The entries in the table are the densities of states near the Fermi level of 11 crystals of space group C2/m, computed with PW91 in FLEUR. The crystal structures used here had been relaxed beforehand with PBE. No calculation enters the mean atomic mass. It follows from the formula of each crystal.

```
crystal	mean atomic mass (u)	DOS within 0.2 eV of the Fermi level (states/eV per atom)
FeNi3	58	1.210
Ta3NbC4	85	0.342
Nb2Mo4N3	68	0.633
MgAg2SnSe4	84	0.348
TaNb3C2N2	64	0.351
Nb3Mo2N5	54	0.495
Ta3VC4	80	0.429
Ta4Nb2N3	106	0.383
NiPtRu2	114	1.493
Ti2Ta3C5	70	0.311
MgZn2Hg2O5	64	0.104
```

The highest density of states near the Fermi level in the table belongs to NiPtRu2 (1.493 states/eV per atom), the lowest to MgZn2Hg2O5 (0.104 states/eV per atom). If the crystals are sorted by density of states near the Fermi level, their mean atomic mass shows no clear pattern. We should keep in mind that such calculations do not show whether every one of these crystals can be made. Some are known only on paper.